The shear modulus, longitudinal speed of sound and minimum optical phonon frequency of 16 crystals of space group Amm2 were calculated with PET-OMAD-S in UPET and are gathered in the table that follows.

| crystal | shear modulus (GPa) | longitudinal speed of sound (km/s) | min. optical phonon at Γ (cm⁻¹) |
|---|---|---|---|
| SrHfPt2 | 29.6 | 2.811 | 62.8 |
| La2CdPb | 18.4 | 2.990 | 46.2 |
| La2CdGe | 16.7 | 3.323 | 44.0 |
| CaHfPt2 | 37.9 | 3.523 | 78.6 |
| GaIn3Sb3As | 21.1 | 3.572 | 27.8 |
| Y3Mg3Ag2Hg | 19.7 | 3.631 | 48.9 |
| Cu5AuSn2 | 31.8 | 3.813 | 61.2 |
| Al2In2SbAs3 | 26.9 | 4.335 | 35.9 |
| Nb3Cu2TeS6 | 36.7 | 4.935 | 40.5 |
| Zr3Ru2WSi3 | 98.2 | 6.036 | 122.6 |
| TiTaAl4 | 73.8 | 6.083 | 164.7 |
| Zr2TiTaSi8 | 91.8 | 6.713 | 127.2 |
| Ta3Nb2N5 | 197.1 | 6.770 | 87.1 |
| HfTi3Si8 | 96.0 | 7.048 | 154.6 |
| ZrSi3C4 | 83.2 | 8.608 | 136.8 |
| V6BC3 | 199.8 | 9.284 | 237.2 |

The highest longitudinal speed of sound in the set belongs to V6BC3 (9.284 km/s), and the lowest belongs to SrHfPt2 (2.811 km/s). The shear modulus and the longitudinal speed of sound move largely in step, and a higher longitudinal speed of sound is found mostly among the crystals whose shear modulus is higher. Among the crystals that break the pattern are CaHfPt2 and Al2In2SbAs3, where a higher shear modulus for CaHfPt2 (37.9 GPa against 26.9 GPa) goes with a lower longitudinal speed of sound (3.523 km/s against 4.335 km/s). Another departure from the trend appears with SrHfPt2 and Y3Mg3Ag2Hg. Although the shear modulus of SrHfPt2 is higher (29.6 GPa compared with 19.7 GPa for Y3Mg3Ag2Hg), its longitudinal speed of sound (2.811 km/s) is lower than that of Y3Mg3Ag2Hg (3.631 km/s). Averaged over the 4 crystals that contain silicon, the longitudinal speed of sound is 7.101 km/s, against 4.589 km/s for the rest.